Values for volume per atom and formation energy of 13 crystals of three elements come from r2SCAN+D3(BJ) calculations run in VASP.

| crystal | volume per atom (Å³) | formation energy (eV/atom) |
|---|---|---|
| Mo4Te3Se5 (P3m1) | 22.204 | -0.558 |
| Si3GeC4 (Pmm2) | 10.608 | -0.209 |
| Re2Te3Se (P2_1/m) | 24.314 | -0.081 |
| Mo4Te5S3 (Pm) | 23.658 | -0.473 |
| TaMo3S8 (P-6m2) | 18.241 | -1.093 |
| TaW3S8 (Pmm2) | 18.261 | -1.042 |
| Sn2CS2 (I4/mmm) | 17.979 | 0.479 |
| TaW3Se8 (Imm2) | 20.859 | -0.683 |
| Al2TeSe (P-6m2) | 28.013 | -0.585 |
| ZrPtSe4 (P2/m) | 23.380 | -0.911 |
| B6AsN5 (Amm2) | 10.129 | -0.719 |
| WMo3S8 (Cm) | 17.852 | -1.038 |
| Ti2PTe2 (R-3m) | 21.796 | -1.049 |

The formation energy ranges from -1.093 eV/atom for TaMo3S8 to 0.479 eV/atom for Sn2CS2. In this set, the formation energy shows no clear trend with the volume per atom. Mean formation energy: -0.939 eV/atom for the 3 crystals that contain tantalum, -0.514 eV/atom for the others. Sn2CS2 and WMo3S8 have nearly the same volume per atom (17.979 Å³, 17.852 Å³) but clearly different formation energy: 0.479 eV/atom vs -1.038 eV/atom.